Computed values for crystals of two elements: volume per atom, band gap and density

The following table gives calculated values for 6 crystals of two elements: the volume per atom, band gap and density, obtained with PBE+D3(BJ)+SOC in the unnamed code.

\begin{tabular}{lrrrr}
\hline
crystal & structure & volume per atom (Å³) & band gap (eV) & density (g/cm³) \\
\hline
AgAu7 & Pmmm & 17.063 & 0.000 & 18.08 \\
GeO2 & P4\_2/mnm & 9.581 & 1.409 & 6.04 \\
SiO2 & P4\_2/mnm & 7.903 & 5.303 & 4.21 \\
SnO2 & P4\_2/mnm & 12.367 & 0.845 & 6.75 \\
TiO2 & P4\_2/mnm & 10.456 & 1.868 & 4.23 \\
ZrO2 & P4\_2/mnm & 12.873 & 3.604 & 5.30 \\
\hline
\end{tabular}

Crystals with a larger band gap tend to have a lower density, though not without exception. Not every pair follows the tendency. ZrO2 has the larger band gap (3.604 eV, compared with 1.868 eV for TiO2), yet its density is higher (5.30 g/cm³, compared with 4.23 g/cm³). The highest density belongs to AgAu7, at 18.08 g/cm³. The lowest density belongs to SiO2, at 4.21 g/cm³. Going down the group in the series SiO2 4.21 g/cm³, GeO2 6.04 g/cm³, SnO2 6.75 g/cm³, the density rises without interruption.